## Band gaps of crystals that contain oxygen

We calculated the band gaps of 12 crystals that contain oxygen with r2SCANh. The calculations were run in the unnamed plane-wave code. The results are in the table. Before these calculations, the structures had been relaxed with a different method, PBEsol. The mean atomic mass is not a calculated result. It follows from the formula.

| crystal | band gap (eV) | mean atomic mass (u) |
|---|---|---|
| SrZrSO2 (P4/mmm) | 3.18 | 48.6 |
| SiO2 (P4_2/mnm) | 7.33 | 20.0 |
| GeO2 (P3_221) | 5.02 | 34.9 |
| ZrHfGe2O6 (Pmm2) | 2.26 | 51.1 |
| SnO2 (P3_221) | 3.17 | 50.2 |
| TeO3 (R-3c) | 2.59 | 43.9 |
| HfTiO4 (P2_1/c) | 3.46 | 48.4 |
| Na2O (Pn-3m) | 1.72 | 20.7 |
| La2ScInO6 (P2_1/c) | 5.85 | 53.4 |
| SiO2 (Pbcn) | 7.56 | 20.0 |
| TiO2 (P4_2/mnm) | 3.08 | 26.6 |
| TiO2 (rutile) | 3.09 | 26.6 |

Of all the crystals, SiO2 (Pbcn) has the largest band gap (7.56 eV). Na2O has the smallest band gap (1.72 eV). There is no clear trend between band gap and mean atomic mass in this set of crystals.